Using VASP with rVV10, we calculated the band gap and lattice parameter a of 7 crystals of space group P-3m1 that contain oxygen. The results are tabulated here.

```
crystal   band gap (eV)  a (Å)
NiH2O2             1.13   3.18
In2Ge2O5           0.33   3.39
GeSnO4             1.35   3.11
Sc2Ge2O5           1.07   3.29
MgH2O2             4.20   3.17
Y2Ge2O5            0.74   3.50
FeH2O2             0.24   3.24
```

- The data show a tendency for lattice parameter a to be smaller where band gap is larger.
- An exception is Y2Ge2O5, whose band gap of 0.74 eV exceeds that of FeH2O2 (0.24 eV), yet whose lattice parameter a (3.50 Å) is larger than that of FeH2O2 (3.24 Å).
- The largest lattice parameter a in the table belongs to Y2Ge2O5 (3.50 Å), the smallest to GeSnO4 (3.11 Å).
- Among the 4 crystals that contain germanium, the mean lattice parameter a is 3.32 Å. For all others it is 3.20 Å.